The table below lists the product of resistivity and mean free path, density, electron–phonon coupling constant and lattice parameter c of 8 crystals of space group Imma, all calculated with PBEsol in the unnamed code.

```
crystal,resistivity × mean free path (×10⁻¹⁶ Ω m²),density (g/cm³),electron–phonon coupling λ,c (Å)
WMoN,10.1,13.62,0.840,8.15
TiMoN,11.5,7.42,0.609,8.03
LaIn2,24.2,7.48,0.447,9.06
VMoN,14.2,8.10,0.419,7.81
AlCuMo,17.4,7.76,0.366,6.75
AlCuW,21.6,11.49,0.258,6.74
TaAlCu,15.7,10.62,0.251,6.90
BaIn2,50.2,6.52,0.193,8.48
```

Looking at the electron–phonon coupling constant, the two ends are WMoN (0.840) and BaIn2 (0.193). When we compare the electron–phonon coupling constant with the product of resistivity and mean free path, we see that a larger electron–phonon coupling constant usually comes with a smaller product of resistivity and mean free path.

LaIn2 and TaAlCu depart from this pattern. The electron–phonon coupling constant is larger for LaIn2 (0.447) than for TaAlCu (0.251), yet the product of resistivity and mean free path of LaIn2, at 24.2 ×10⁻¹⁶ Ω m², is larger than the 15.7 ×10⁻¹⁶ Ω m² found for TaAlCu. On average, the electron–phonon coupling constant is 0.623 for the 3 crystals that contain nitrogen and 0.303 for the rest.